Formation energy, density of states near the Fermi level and volume per atom for a set of crystals that contain tin

Here you will find 10 crystals that contain tin, each with its formation energy, density of states near the Fermi level and volume per atom. None of these values are measured. They come from LDA calculations run in CP2K.

```
crystal	formation energy (eV/atom)	DOS within 0.2 eV of the Fermi level (states/eV per atom)	volume per atom (Å³)
Si4GeSn3 (Cm)	0.17	0.105	24.41
GeSn3 (C2/m)	0.14	0.426	24.13
SnO (P4/nmm)	-1.39	0.054	16.66
SiSn3C2 (P3m1)	0.49	0.298	17.89
Al2SnPbO6 (P-3m1)	-2.17	0.207	11.64
Cu2Sn3 (P6_3/mmc)	0.05	0.382	19.77
Sn2TeSe (P4mm)	0.15	0.425	26.02
MgGe2SnTe5 (P3m1)	-0.21	0.568	27.25
Mg6HgSn (P4/mmm)	-0.15	0.393	21.28
Sn2C (Imma)	0.69	0.387	19.75
```

Across the table, a larger volume per atom tends to go with a higher density of states near the Fermi level. Si4GeSn3 and Sn2C go against this tendency. Si4GeSn3 has the larger volume per atom of the two (24.41 Å³ against 19.75 Å³), yet its density of states near the Fermi level (0.105 states/eV per atom) is lower than that of Sn2C (0.387 states/eV per atom). Averaging the volume per atom over the 3 crystals that contain germanium gives 25.26 Å³. The same average over the other crystals gives 19.00 Å³. Volumes calculated with LDA tend to be a little smaller than measured, which makes the densities slightly too high.